Calculations with PBEsol in VASP supplied the outward shift of the neighbours, maximum shift of a host atom and defect formation energy shown for the 8 point defects in crystals that contain cadmium in this table.

\begin{tabular}{lrrrrr}
\hline
crystal & crystal structure & defect & mean outward shift of neighbours (Å) & max. shift of a host atom (Å) & defect formation energy (eV) \\
\hline
Al8Cd2NiPt & P2/m & Cd vacancy (site 2 of 2), cell of 23 atoms & -0.298 & 0.541 & 0.38 \\
Zn3CdS4 & P3m1 & S vacancy (site 1 of 4), cell of 31 atoms & -0.193 & 0.653 & 3.78 \\
Cd2AsBr & P3m1 & As-on-Cd antisite (4-fold site), cell of 36 atoms & -0.034 & 0.385 & 0.74 \\
Cd4HgTe3Se2 & Imm2 & Se vacancy (site 2 of 2), cell of 29 atoms & -0.026 & 0.844 & 2.54 \\
HgCdTe2 & P3m1 & Hg-on-Cd antisite, cell of 36 atoms & 0.005 & 0.010 & 0.48 \\
Zn2Cd2TeSe2S & P3m1 & Zn vacancy (next to 3 S and 1 Se), cell of 31 atoms & 0.008 & 0.356 & 2.93 \\
MgZn2CdS4 & P3m1 & Zn vacancy (site 1 of 2), cell of 31 atoms & 0.023 & 0.149 & 4.17 \\
ZnCd2Te2S & P3m1 & Cd-on-Zn antisite, cell of 24 atoms & 0.129 & 0.195 & 0.12 \\
\hline
\end{tabular}

On the whole, the maximum shift of a host atom runs against the outward shift of the neighbours. Where the outward shift of the neighbours is larger, the maximum shift of a host atom is usually smaller. Not every pair follows it, however. For the Se vacancy in Cd4HgTe3Se2 the outward shift of the neighbours is -0.026 Å and for the Cd vacancy in Al8Cd2NiPt it is -0.298 Å, so the Se vacancy in Cd4HgTe3Se2 has the larger outward shift of the neighbours, but its maximum shift of a host atom of 0.844 Å is larger than the 0.541 Å found for the Cd vacancy in Al8Cd2NiPt. The outward shift of the neighbours ranges from -0.298 Å for the Cd vacancy in Al8Cd2NiPt to 0.129 Å for the Cd-on-Zn antisite in ZnCd2Te2S. These are neutral defects, and each energy refers to exchanging atoms with the pure elements.